For each of 8 crystals that contain oxygen, the table gives density and band gap. The values come from calculations with r2SCAN+rVV10, carried out in the unnamed plane-wave code. Calculations of this kind do not show whether all of these crystals can be made. Some exist only on paper.

| crystal | density (g/cm³) | band gap (eV) |
|---|---|---|
| Ba3Sc2O6 (I4/mmm) | 5.45 | 2.34 |
| SnSiO3 (P2/c) | 4.93 | 2.70 |
| Li2Pd3SeO8 (R-3m) | 5.68 | 0.00 |
| Sr2ZrPbO6 (Amm2) | 6.48 | 1.31 |
| Ca2TaBiO6 (P4/mmm) | 6.40 | 0.00 |
| IrO2 (rutile) | 11.78 | 0.00 |
| GaAgO2 (R-3m) | 7.35 | 1.10 |
| Sr2Ti2P2OF2 (I4/mmm) | 4.25 | 0.00 |

The data give no consistent trend of density with band gap.